We calculated the mean nearest-neighbour distance and density of 15 crystals of space group Cm. The calculations used LDA and were run in SIESTA. The calculations do not give the mean atomic mass. It is derived from the formula of each crystal.

```
crystal,mean nearest-neighbour distance (Å),density (g/cm³),mean atomic mass (u)
NaSiGeN3,1.8442,4.08,28
Ta2NbWO6,2.0432,11.21,73
Y3Al2In3N8,2.2258,6.72,49
Y3Ga2In3N8,2.2445,7.29,54
InB4Sb5,2.3186,6.28,77
Al2In3BAs6,2.3346,5.08,72
Mo2SeS3,2.4100,5.78,61
Ti2Se3S,2.4543,5.20,61
Mg2SeS,2.4698,2.76,40
MoSnSe2S2,2.4855,5.82,73
Al3GaSb3As,2.5542,4.53,74
Sn2TeSeS2,2.6664,5.69,85
ZrHfTe2Se2,2.7041,7.38,114
MgPb3Se2S2,2.7819,7.28,108
In4Ag6AuPd,2.8382,11.14,117
```

Of all crystals in the table, In4Ag6AuPd has the largest mean nearest-neighbour distance and NaSiGeN3 the smallest. In general, a larger mean nearest-neighbour distance goes with a higher mean atomic mass. Mg2SeS and Ta2NbWO6 break the tendency. With 2.4698 Å, Mg2SeS has a larger mean nearest-neighbour distance than Ta2NbWO6, which has 2.0432 Å. Yet the mean atomic mass of Mg2SeS, 40 u, is lower than that of Ta2NbWO6, 73 u.